### Films with (010) faces: calculated ionisation energy, electron affinity and band gap

The table lists the ionisation energy, electron affinity and band gap of 7 films with (010) faces, calculated with PBE in GPAW 26.7.0.

```
crystal          crystal structure                    film  ionisation energy (eV)  electron affinity (eV)  band gap (eV)
ZrHfSO3(010)                     –  10 Å, S at the surface                    6.99                     4.6           2.38
TaNbO5(010)                 P2_1/m                   7.7 Å                    6.50                     4.0           2.46
Zr2SnO6(010)                     –  8 Å, Sn at the surface                    5.85                     4.2           1.69
ZnCd2SeS2(010)                Imm2                   8.3 Å                    5.76                     4.3           1.47
B2AsN(010)                      Cm                   5.6 Å                    5.25                     4.1           1.18
In3AsP2(010)                  Imm2                   6.4 Å                    5.02                     4.5           0.53
AlGa2SbAs2(010)               Imm2                  18.8 Å                    4.72                     4.1           0.59
```

On the whole, the band gap is larger where the ionisation energy is higher, although the tendency is not strict. The tendency does not hold for ZrHfSO3(010) compared with TaNbO5(010). With ionisation energy values of 6.99 eV and 6.50 eV, their band gaps are 2.38 eV and 2.46 eV, so the band gap of ZrHfSO3(010) is smaller. Among the 3 crystals that contain oxygen, the band gap averages 2.18 eV, against 0.94 eV among the others. At the ends of the range of the band gap stand TaNbO5(010) (2.46 eV) and In3AsP2(010) (0.53 eV).